The band gaps of crystals of space group P6_222

The table below lists the band gaps of 7 crystals of space group P6_222, calculated with r2SCAN in VASP. The geometries had been optimized with PBE prior to the calculations reported here. The mean atomic mass requires no calculation, since it is determined by the formula alone.

```
crystal  band gap (eV)  mean atomic mass (u)
LaPt2B             0.0                134.97
LaAl2P             0.0                 55.96
SnO2               2.3                 50.24
CrSi2              0.6                 36.06
Mg2Ni              0.0                 35.77
TiO2               3.8                 26.62
CO2                6.7                 14.67
```

Averaged over the 3 crystals that contain oxygen, the band gap is 4.3 eV. For the remaining crystals the mean is 0.1 eV. In general, a larger band gap goes with a lower mean atomic mass, although the trend is not strict. One counterexample is SnO2, whose band gap of 2.3 eV is larger than that of Mg2Ni (0.0 eV). Its mean atomic mass of 50.24 u is nevertheless higher than the 35.77 u found for Mg2Ni.